## Computed maximum shift of a host atom and outward shift of the neighbours, point defects in crystals that contain molybdenum

Below are 7 point defects in crystals that contain molybdenum with their maximum shift of a host atom and outward shift of the neighbours, all calculated with CHGNet 0.3.0 using the chgnet package.

```
crystal,crystal structure,defect,max. shift of a host atom (Å),mean outward shift of neighbours (Å)
WMoSi3Ge,P4mm,"W-on-Mo antisite, cell of 24 atoms",0.010,0.006
W3MoO12,P4mm,"W vacancy (site 2 of 3), cell of 31 atoms",1.741,-0.353
WMoO6,P4mm,"O vacancy (next to 1 Mo), cell of 31 atoms",0.321,0.321
Ba2ZnMoO6,Fm-3m,"Mo vacancy, cell of 39 atoms",0.244,0.244
Sr2ZnMoO6,I4/m,"Sr vacancy, cell of 29 atoms",0.236,0.056
MgMo2P2O10,P1,"P vacancy (site 1 of 2), cell of 29 atoms",0.576,0.312
TaMoSe2S2,–,"Ta vacancy, sheet, cell of 35 atoms",0.185,-0.100
```

Of these, the O vacancy in WMoO6 has the largest outward shift of the neighbours (0.321 Å) and the W vacancy in W3MoO12 the smallest outward shift of the neighbours (-0.353 Å). Sorting by outward shift of the neighbours does not sort the crystals by maximum shift of a host atom in any clear way.